Ionisation energy and mean nearest-neighbour distance across films with (100) faces that contain antimony

The table below lists ionisation energy and mean nearest-neighbour distance for 10 films with (100) faces that contain antimony. These are calculated values, obtained with PBE using VASP.

| crystal | crystal structure | film | ionisation energy (eV) | mean nearest-neighbour distance (Å) |
|---|---|---|---|---|
| AlGa4Sb5(100) | Imm2 | 6.6 Å | 4.6 | 2.6873 |
| CoSbO4(100) | I-4m2 | 3.9 Å | 6.1 | 1.9052 |
| AlGa2Sb2As(100) | Imm2 | 4.3 Å | 4.9 | 2.5481 |
| Ga3Sb2P(100) | I-4m2 | 4.2 Å | 4.7 | 2.4908 |
| Al2SbAs(100) | P-4m2 | 19.1 Å | 4.9 | 2.5578 |
| Al6Sb2AsP3(100) | C2 | 6.1 Å | 5.3 | 2.4222 |
| Ga2SbP(100) | Pmn2_1 | 8.3 Å | 5.1 | 2.4319 |
| CoSbS(100) | Pmn2_1 | 3.6 Å | 4.8 | 2.2632 |
| AlGa2Sb3(100) | Imm2 | 8.8 Å | 4.6 | 2.6813 |
| In3Sb2P(100) | I-4m2 | 4.5 Å | 4.7 | 2.6821 |

The ionisation energy and the mean nearest-neighbour distance broadly run in opposite directions here. A higher ionisation energy usually means a smaller mean nearest-neighbour distance, though not in every case. Al2SbAs(100) goes against this. Its ionisation energy is higher than that of Ga3Sb2P(100) (4.9 eV against 4.7 eV), yet its mean nearest-neighbour distance is larger (2.5578 Å against 2.4908 Å).